Calculated mean nearest-neighbour distance and formation energy for a set of crystals that contain hafnium

For 17 crystals that contain hafnium, the mean nearest-neighbour distance and formation energy were computed with PBEsol in the unnamed plane-wave code. The table shows them. The mean atomic mass in the table is not a calculated result. It follows from the formula.

```
crystal,structure,mean nearest-neighbour distance (Å),mean atomic mass (u),formation energy (eV/atom)
Hf2NbO6,P-3m1,2.162,60.65,-3.1117
KBaHf2O6,Fm-3m,2.247,62.94,-2.9785
Hf2TiGeO8,Pm,1.893,50.46,-2.8970
HfNb3O8,Pmmm,2.028,48.77,-2.7776
Zr2HfTi2NbN6,Amm2,2.150,52.80,-1.7569
HfTi2Nb3CN5,Cm,2.131,52.92,-1.4452
Zr3HfSe8,Pmmm,2.747,90.33,-1.0343
K2HfSb2S6,P-3,2.671,62.96,-0.9979
Hf6CoNi3Si6,Cm,2.429,92.15,-0.9347
HfPd3,Cu3Au type,2.798,124.44,-0.8855
Hf7TaC5,Cm,2.216,114.65,-0.8085
ZrHfW2Si4,Pm,2.551,93.72,-0.4577
Zr2HfNbW4Si8,Pm,2.546,88.37,-0.4366
Hf6Ge7Sn,C2/m,2.735,121.29,-0.3635
Hf2Co,I4/mcm,2.657,138.64,-0.3123
Hf2InAg,P4mm,2.959,144.92,-0.1418
Hf3Ta,Pmm2,2.952,179.11,0.1304
```

There is a tendency for the mean nearest-neighbour distance to be larger in crystals whose mean atomic mass is higher. Compare Hf7TaC5 with K2HfSb2S6: mean atomic mass 114.65 u against 62.96 u, mean nearest-neighbour distance 2.216 Å against 2.671 Å. The mean atomic mass of Hf7TaC5 is higher, and still its mean nearest-neighbour distance is smaller. Of the crystals in the table, Hf2InAg has the largest mean nearest-neighbour distance, 2.959 Å, and Hf2TiGeO8 the smallest mean nearest-neighbour distance, 1.893 Å.